**The elastic constant C11, formation energy and elastic constant C44 of crystals that contain silicon**

The table summarizes PET-OMAD-S results from UPET for the elastic constant C11, formation energy and elastic constant C44 of 11 crystals that contain silicon.

```
crystal      structure  C11 (GPa)  formation energy (eV/atom)  C44 (GPa)
SiC        zinc blende        368                      -0.274     223.51
TiPt6Si2         P-62m        281                      -0.644      93.31
Ta4V6SiGe        P-3m1        276                      -0.334      81.77
YPd2Si2         I4/mmm        191                      -1.020      71.65
Si9Ge              I-4        143                       0.002      61.45
Si14GePb         P-42m        121                       0.086      52.61
TiTaSiC            R3m        278                      -0.694      30.20
Si5Sn2             R3m        110                       0.142      29.44
SiSn3            P-4m2         80                       0.097      24.96
Si2Ge3Sn3         P3m1         95                       0.083      22.83
LiSiGe             R3m        126                      -0.086      16.57
```

- Among these crystals, Si5Sn2 has the highest formation energy at 0.142 eV/atom, while YPd2Si2 has the lowest at -1.020 eV/atom.
- In this set the elastic constant C11 and the formation energy pull in opposite directions: where the elastic constant C11 is higher, the formation energy is mostly lower.
- Not every crystal follows this pattern. Compare SiC and YPd2Si2, whose elastic constant C11 values are 368 GPa and 191 GPa, respectively. Although the elastic constant C11 of SiC is higher, its formation energy (-0.274 eV/atom) is higher than that of YPd2Si2 (-1.020 eV/atom).
- On average, the formation energy comes to 0.107 eV/atom for the 3 crystals that contain tin and to -0.370 eV/atom for the others.